# Crystals that contain oxygen: band gap and formation energy

Here, 10 crystals that contain oxygen are listed with their band gap and formation energy. Each value was computed with PBEsol in GPAW 26.7.0.

\begin{tabular}{lrrr}
\hline
crystal & structure & band gap (eV) & formation energy (eV/atom) \\
\hline
Y2HfTiO7 & Cm & 4.249 & -3.451 \\
BaSc2TiO6 & Imm2 & 2.725 & -3.228 \\
KScZr2O6 & P4/mmm & 1.689 & -2.947 \\
Y2GaInO6 & P-6m2 & 2.251 & -2.711 \\
TaVO4 & I-4m2 & 0.000 & -2.578 \\
Ba2LaCu3O7 & Pmmm & 0.000 & -1.836 \\
Cd2SiO4 & spinel & 1.157 & -1.737 \\
BaCaPb2O6 & P4/mmm & 0.000 & -1.644 \\
Mg2ZnCdS2O2 & Pm & 1.223 & -1.450 \\
InPbO2 & P4/mmm & 0.000 & -0.865 \\
\hline
\end{tabular}

The formation energy and the band gap seem to move in opposite directions. There may be exceptions to this. Comparing Mg2ZnCdS2O2 and TaVO4 shows an exception. The formation energy is higher for Mg2ZnCdS2O2 (−1.450 eV/atom) than for TaVO4 (−2.578 eV/atom). The band gap, however, is larger for Mg2ZnCdS2O2 (1.223 eV) than for TaVO4 (0.000 eV). The highest formation energy in the table belongs to InPbO2 (−0.865 eV/atom). The lowest formation energy belongs to Y2HfTiO7 (−3.451 eV/atom).

Band gaps calculated with PBEsol are usually smaller than measured ones.